## Crystals of space group P6_3/mcm: minimum optical phonon frequency, elastic constant C12 and transverse speed of sound

MACE calculations with MACE-MPA-0 supplied the minimum optical phonon frequency, elastic constant C12 and transverse speed of sound of the 12 crystals of space group P6_3/mcm tabulated below.

```
crystal    min. optical phonon at Γ (cm⁻¹)  C12 (GPa)  transverse speed of sound (km/s)
Hf3Cr2Al3                           -65.69        110                               2.5
Sc5NiSb3                            -38.38         60                               2.6
Hf3V2Al3                             10.83        141                               2.2
Ta3SnSe6                             23.93         41                               2.0
Hf3Ta2Al3                            25.62        123                               2.3
Zr5Bi3Sb                             50.79         73                               2.2
Li2CS3                               52.96         39                               3.2
Zr5Bi3As                             60.93         74                               2.6
Zr5Bi3P                              65.26         73                               2.6
Zr3Ta2Si3                            76.33        128                               3.2
Zr3Mo2Si3                            85.54        135                               3.4
Ti3V2Ge3                             96.87        155                               3.4
```

Crystals with a higher transverse speed of sound tend to have a higher minimum optical phonon frequency as well. Compared with Zr5Bi3Sb, Sc5NiSb3 has a higher transverse speed of sound, 2.6 km/s against 2.2 km/s. Even so, its minimum optical phonon frequency of -38.38 cm⁻¹ is lower than that of Zr5Bi3Sb, 50.79 cm⁻¹. In this set the minimum optical phonon frequency is highest for Ti3V2Ge3 (96.87 cm⁻¹) and lowest for Hf3Cr2Al3 (-65.69 cm⁻¹). Replacing one element by the next in its group lowers the minimum optical phonon frequency at each step: Zr5Bi3P 65.26 cm⁻¹, Zr5Bi3As 60.93 cm⁻¹, Zr5Bi3Sb 50.79 cm⁻¹. The 3 crystals that contain hafnium have a mean minimum optical phonon frequency of -9.75 cm⁻¹. The others average 52.69 cm⁻¹.

Negative entries in this table of phonon frequencies stand for imaginary frequencies, and an imaginary frequency means the structure is not stable as given.